Computed change in volume per atom, distance to the site's neighbours and maximum atomic spin moment of point defects in crystals that contain indium

The table lists change in volume per atom, distance to the site's neighbours and maximum atomic spin moment for 9 point defects in crystals that contain indium. All values were calculated with PBE in GPAW.

| crystal | crystal structure | defect | change in volume (%) | mean distance to neighbours (Å) | max. spin moment of an atom (μB) |
|---|---|---|---|---|---|
| GaInS3 | Cm | 25% Ti | 1.905 | 2.345 | 0.605 |
| Al3InO6 | R3 | Zn-doped, cell of 40 atoms | 1.552 | 2.085 | 0.089 |
| Cs2InAgCl6 | Fm-3m | 8.33% Se | 1.459 | 2.642 | 0.331 |
| Al2InN3 | Cmc2_1 | Hg-doped, cell of 36 atoms | 0.703 | 2.318 | 0.151 |
| In2Ge2O7 | Fd-3m | Mg-doped, cell of 44 atoms | -0.508 | 2.077 | 0.048 |
| Ga2In2SeS3 | Pm | Pb-doped, cell of 32 atoms | -0.549 | 2.787 | 0.150 |
| In2CS | R3m | Ge-doped, cell of 28 atoms | -0.606 | 1.947 | 0.128 |
| InSb | Cmc2_1 | 25% Ti, +3.6% biaxial strain in the (11-20) plane | -2.632 | 2.808 | 0.755 |
| In2FeS4 | spinel | 25% Co | -7.887 | 2.379 | 3.220 |

- The largest maximum atomic spin moment belongs to In2FeS4 with 25% Co. The smallest belongs to Mg-doped In2Ge2O7.
- On the whole, the maximum atomic spin moment follows the distance to the site's neighbours upward.
- The tendency does not hold for Pb-doped Ga2In2SeS3 and GaInS3 with 25% Ti. Pb-doped Ga2In2SeS3 has a larger distance to the site's neighbours (2.787 Å vs. 2.345 Å). Its maximum atomic spin moment is nonetheless smaller (0.150 μB vs. 0.605 μB).